Results for crystals of space group Pnma: formation energy and band gap

The table below lists the formation energy and band gap of 12 crystals of space group Pnma, all of which were calculated with rVV10 in VASP.

```json
[
  {"crystal": "Se2C", "formation energy (eV/atom)": 0.67, "band gap (eV)": 1.686},
  {"crystal": "WTe2", "formation energy (eV/atom)": 0.00, "band gap (eV)": 0.000},
  {"crystal": "GeTe", "formation energy (eV/atom)": -0.11, "band gap (eV)": 0.630},
  {"crystal": "GeSe", "formation energy (eV/atom)": -0.26, "band gap (eV)": 0.826},
  {"crystal": "CoWSi", "formation energy (eV/atom)": -0.32, "band gap (eV)": 0.000},
  {"crystal": "CoNiSi", "formation energy (eV/atom)": -0.42, "band gap (eV)": 0.000},
  {"crystal": "GeS", "formation energy (eV/atom)": -0.43, "band gap (eV)": 1.299},
  {"crystal": "VCoSi", "formation energy (eV/atom)": -0.52, "band gap (eV)": 0.000},
  {"crystal": "SnS", "formation energy (eV/atom)": -0.61, "band gap (eV)": 0.960},
  {"crystal": "TiCoSi", "formation energy (eV/atom)": -0.73, "band gap (eV)": 0.000},
  {"crystal": "ZrTe", "formation energy (eV/atom)": -0.78, "band gap (eV)": 0.000},
  {"crystal": "MoO3", "formation energy (eV/atom)": -2.11, "band gap (eV)": 1.847}
]
```

We see no clear relation between the band gap and the formation energy in this table.